What we had here were 8 crystals of two elements, and for each of them we calculated the density of states near the Fermi level and Fermi velocity with BLYP, using SIESTA 5.4.2. Before any of this, the crystal structures had been relaxed with r2SCAN.

```
crystal	structure	DOS within 0.2 eV of the Fermi level (states/eV per atom)	mean Fermi velocity (×10⁵ m/s)
Cd3Ni	Cu3Au type	0.42	8.55
CuIr	CsCl type	1.78	3.14
ScC	rock salt	0.71	5.67
TaN	wurtzite	0.22	2.92
CuIr	R-3m	1.17	3.75
W2Mo	Immm	0.80	6.58
WN	wurtzite	0.68	3.62
TiN	P6_3/mmc	0.49	4.81
```

Between density of states near the Fermi level and Fermi velocity we found no clear relation in this table. When we split the table, the 3 crystals that contain nitrogen averaged a density of states near the Fermi level of 0.46 states/eV per atom and the rest one of 0.98 states/eV per atom.